Density of states near the Fermi level and work function of films that contain tantalum

The table lists density of states near the Fermi level and work function for 6 films that contain tantalum. All values were calculated with revPBE in VASP. A separate LDA relaxation preceded these calculations.

```json
[
  {"crystal": "TaW3Si3Ge2(100)", "crystal structure": "–", "film": "12 Å, Ta at the surface", "DOS within 0.2 eV of the Fermi level (states/eV per atom)": 0.38, "work function (eV)": 3.4},
  {"crystal": "Ta3Nb2N5(10-10)", "crystal structure": "–", "film": "7 Å, Nb at the surface", "DOS within 0.2 eV of the Fermi level (states/eV per atom)": 0.41, "work function (eV)": 3.9},
  {"crystal": "TaN(10-10)", "crystal structure": "P-62m", "film": "16.3 Å", "DOS within 0.2 eV of the Fermi level (states/eV per atom)": 0.23, "work function (eV)": 4.3},
  {"crystal": "Ta3Ru2N5(10-10)", "crystal structure": "–", "film": "7 Å, Ru at the surface", "DOS within 0.2 eV of the Fermi level (states/eV per atom)": 0.42, "work function (eV)": 4.4},
  {"crystal": "Ta2Si(101)", "crystal structure": "I4/mcm", "film": "9.7 Å", "DOS within 0.2 eV of the Fermi level (states/eV per atom)": 0.80, "work function (eV)": 3.9},
  {"crystal": "Ta3V2N5(10-10)", "crystal structure": "–", "film": "7 Å, V at the surface", "DOS within 0.2 eV of the Fermi level (states/eV per atom)": 0.56, "work function (eV)": 3.7}
]
```

Ta2Si(101) has the highest density of states near the Fermi level in the table, at 0.80 states/eV per atom. TaN(10-10) has the lowest, at 0.23 states/eV per atom. No consistent trend links the density of states near the Fermi level to the work function across these crystals.